### Crystals of space group P-4m2 and their band gaps

In this section I turn to 8 crystals of space group P-4m2. Their band gaps, as listed below, come from calculations with PBE that I carried out in VASP. The column of mean atomic masses stands apart from the others: its values follow from the composition alone.

```
crystal   band gap (eV)  mean atomic mass (u)
HfSi3O8             4.7                  32.6
Mg3CdS4             2.5                  39.2
Mg5NiTe6            0.0                  78.8
Mg3CdSe4            1.9                  62.7
Zr2NbC3             0.0                  51.9
Ga5InAs6            0.0                  76.1
Mg3CdTe4            1.8                  87.0
CaLi2O2             3.5                  17.2
```

Looking down the table, I see that the crystals with a larger band gap mostly show a lower mean atomic mass. I note an exception in Mg3CdTe4 and Zr2NbC3. Although Mg3CdTe4 has a larger band gap (1.8 eV) than Zr2NbC3 (0.0 eV), its mean atomic mass of 87.0 u is higher than the 51.9 u found for Zr2NbC3. I note that PBE tends to give band gaps below the measured values.